Listed below are the mean nearest-neighbour distance, density of states near the Fermi level and density of 13 crystals of three elements, as obtained from calculations at the rev-vdW-DF2 level with VASP.

```
crystal   structure  mean nearest-neighbour distance (Å)  DOS within 0.2 eV of the Fermi level (states/eV per atom)  density (g/cm³)
In2GeTe4        R3m                                2.924                                                        0.3             6.44
HfTiTe4       P-3m1                                2.826                                                        0.4             7.27
ZrPdTe4       P-3m1                                2.805                                                        0.3             7.12
MoSbBr        P-6m2                                2.730                                                        1.1             7.34
ReWTe4           Cm                                2.707                                                        0.4             9.40
Cu2AgAu      I4/mmm                                2.695                                                        0.3            12.29
Al2SbCl       P-6m2                                2.641                                                        0.3             3.29
ReSeS           R3m                                2.448                                                        0.8             8.79
Mn2PbP2    P6_3/mmc                                2.387                                                        0.6             7.67
NbCrN        P4/nmm                                2.074                                                        0.4             7.84
CdGeN2        P-6m2                                2.014                                                        0.6             5.44
CdSiN2        P-6m2                                1.962                                                        0.5             4.74
CoCuO4         Amm2                                1.889                                                        0.7             5.66
```

Within this set, the density offers no reliable guide to the mean nearest-neighbour distance. Of all entries, Cu2AgAu has the highest density and Al2SbCl the lowest density, at 12.29 g/cm³ and 3.29 g/cm³ respectively.